# Work function and surface energy for a set of films that contain tungsten

This table summarises the work function and surface energy of 9 films that contain tungsten. The values are not measured but were calculated with PBE in SIESTA 5.4.2.

| crystal | crystal structure | film | work function (eV) | surface energy (J/m²) |
|---|---|---|---|---|
| W5Mo2(100) | Fmmm | 6.4 Å | 3.545 | 3.912 |
| W2B(101) | I4/mcm | 3.6 Å | 3.649 | 3.402 |
| ReW4(100) | C2/m | 12.9 Å | 3.965 | 3.713 |
| NbWSi4(100) | C2/m | 8.0 Å | 4.184 | 2.134 |
| TiGa6W(010) | C2/m | 9.5 Å | 4.199 | 1.302 |
| TaW2(010) | Fmmm | 4.6 Å | 4.384 | 3.128 |
| W3Mo(010) | Cmmm | 6.7 Å | 4.470 | 3.377 |
| WB(110) | I4_1/amd | 4.4 Å | 4.620 | 2.497 |
| RuWO4(100) | Cmmm | 13.6 Å | 5.501 | 1.270 |

The table shows a broad inverse tendency: where the surface energy is higher, the work function is usually smaller. One departure concerns W3Mo(010) and NbWSi4(100). With a surface energy of 3.377 J/m², W3Mo(010) exceeds NbWSi4(100) (2.134 J/m²), while its work function, at 4.470 eV, is larger than that of NbWSi4(100), at 4.184 eV. At the extremes of the table are W5Mo2(100), whose surface energy of 3.912 J/m² is the highest surface energy listed, and RuWO4(100), whose surface energy of 1.270 J/m² is the lowest surface energy. A similar surface energy does not guarantee a similar work function: W2B(101) and W3Mo(010), at 3.402 J/m² and 3.377 J/m², have a work function of 3.649 eV and 4.470 eV respectively.